Below are 6 crystals of space group I4/mmm with their density of states near the Fermi level, minimum optical phonon frequency, Fermi velocity and maximum zone-centre phonon frequency without LO shift. The values come from calculations with r2SCAN, run in VASP 6.6.1.

| crystal | DOS within 0.2 eV of the Fermi level (states/eV per atom) | min. optical phonon at Γ (cm⁻¹) | mean Fermi velocity (×10⁵ m/s) | max. phonon at Γ, no LO shift (cm⁻¹) |
|---|---|---|---|---|
| AlCd2 | 0.273 | 85.4 | 13.4 | 273.1 |
| LuC2 | 0.217 | 318.4 | 10.5 | 1660.2 |
| LaSi2 | 0.373 | 177.5 | 7.7 | 520.2 |
| CaN2 | 0.436 | 282.4 | 5.6 | 1586.7 |
| Hf2Ag | 0.354 | 106.6 | 5.0 | 161.5 |
| V2Al | 0.838 | 276.6 | 3.0 | 356.1 |

The density of states near the Fermi level and the Fermi velocity tend to move in opposite directions. A higher density of states near the Fermi level mostly goes with a lower Fermi velocity. The tendency does not hold for AlCd2 and LuC2. The density of states near the Fermi level of AlCd2 is higher (0.273 states/eV per atom, against 0.217 states/eV per atom for LuC2). Its Fermi velocity is higher (13.4 ×10⁵ m/s, against 10.5 ×10⁵ m/s).